The table below holds the mean nearest-neighbour distance and surface energy for 12 films with (111) faces. All values are computed with MEAM in LAMMPS 22 Jul 2025.

| crystal | crystal structure | film | mean nearest-neighbour distance (Å) | surface energy (J/m²) |
|---|---|---|---|---|
| FeCo3(111) | Cu3Au type | 6.0 Å | 2.4735 | 2.13 |
| Cu(111) | fcc | 12.4 Å | 2.5250 | 1.17 |
| Mo(111) | bcc | 7.2 Å | 2.6966 | 3.00 |
| NiCu2(111) | fluorite | 12.7 Å | 2.3370 | 0.94 |
| V(111) | bcc | 7.7 Å | 2.4722 | 2.70 |
| AlPt3(111) | Cu3Au type | 4.5 Å | 2.7135 | 1.79 |
| FePt3(111) | Cu3Au type | 4.5 Å | 2.6647 | 2.10 |
| Al3Co(111) | Cu3Au type | 13.0 Å | 2.6206 | 1.15 |
| FeNi3(111) | Cu3Au type | 4.0 Å | 2.4519 | 1.92 |
| TiCo3(111) | Cu3Au type | 10.2 Å | 2.4790 | 2.35 |
| Cu3Pt(111) | Cu3Au type | 6.5 Å | 2.5817 | 1.39 |
| Ti(111) | fcc | 14.2 Å | 2.9220 | 2.05 |

The surface energy is highest for Mo(111), at 3.00 J/m², and lowest for NiCu2(111), at 0.94 J/m². I could not find a clear link between the surface energy and the mean nearest-neighbour distance in these data. Averaged over the 3 crystals that contain copper, the surface energy is 1.17 J/m². For the rest it is 2.13 J/m².